Table of surface energy and density of states near the Fermi level for films that contain iridium

What follows are calculated surface energy and density of states near the Fermi level for 17 films that contain iridium. I did the calculations in VASP at the PBE level.

<table>
<tr><th>crystal</th><th>crystal structure</th><th>film</th><th>surface energy (J/m²)</th><th>DOS within 0.2 eV of the Fermi level (states/eV per atom)</th></tr>
<tr><td>PtIrO4(100)</td><td>Cmmm</td><td>6.4 Å</td><td>0.74</td><td>0.605</td></tr>
<tr><td>PtIrSiGe(010)</td><td>P2_1/m</td><td>3.7 Å</td><td>1.10</td><td>0.484</td></tr>
<tr><td>IrRuSi4(11-20)</td><td>R-3m</td><td>6.0 Å</td><td>1.18</td><td>0.457</td></tr>
<tr><td>MgMn2Ir(100)</td><td>Ama2</td><td>9.0 Å</td><td>1.37</td><td>0.987</td></tr>
<tr><td>Al2CuIr(110)</td><td>Cmme</td><td>8.7 Å</td><td>1.58</td><td>0.387</td></tr>
<tr><td>Al3NiRhIr(110)</td><td>P4mm</td><td>8.4 Å</td><td>1.70</td><td>0.423</td></tr>
<tr><td>NiIrSiGe(100)</td><td>Pmn2_1</td><td>7.1 Å</td><td>1.74</td><td>0.538</td></tr>
<tr><td>Al2PtIr(110)</td><td>P4/mmm</td><td>8.2 Å</td><td>1.82</td><td>0.509</td></tr>
<tr><td>RhIr(110)</td><td>Pmmm</td><td>4.4 Å</td><td>2.17</td><td>1.683</td></tr>
<tr><td>Co2Ir(11-20)</td><td>CdI2 type</td><td>6.6 Å</td><td>2.42</td><td>1.377</td></tr>
<tr><td>NbIr3(111)</td><td>Cu3Au type</td><td>4.5 Å</td><td>2.44</td><td>1.257</td></tr>
<tr><td>HfIr3(111)</td><td>Cu3Au type</td><td>9.2 Å</td><td>2.45</td><td>1.093</td></tr>
<tr><td>IrSi(100)</td><td>Pnma</td><td>11.1 Å</td><td>2.50</td><td>0.637</td></tr>
<tr><td>Rh2Ir(11-20)</td><td>CdI2 type</td><td>6.8 Å</td><td>2.55</td><td>1.733</td></tr>
<tr><td>Co3Ir2(001)</td><td>Immm</td><td>19.4 Å</td><td>2.70</td><td>1.401</td></tr>
<tr><td>CoIrRu(100)</td><td>Imm2</td><td>5.4 Å</td><td>2.77</td><td>1.560</td></tr>
<tr><td>IrRu(110)</td><td>P4/mmm</td><td>7.7 Å</td><td>3.03</td><td>1.294</td></tr>
</table>

I get the highest surface energy for IrRu(110) (3.03 J/m²) and the lowest surface energy for PtIrO4(100) (0.74 J/m²). Where the surface energy is higher, the density of states near the Fermi level is mostly higher as well. Al3NiRhIr(110) and PtIrO4(100) don't fit the trend. Although Al3NiRhIr(110) has the higher surface energy (1.70 J/m² versus 0.74 J/m²), its density of states near the Fermi level is lower: 0.423 states/eV per atom against 0.605 states/eV per atom. With a surface energy of 2.50 J/m², IrSi(100) is close to Rh2Ir(11-20) at 2.55 J/m². Their densities of states near the Fermi level, though, are 0.637 states/eV per atom and 1.733 states/eV per atom.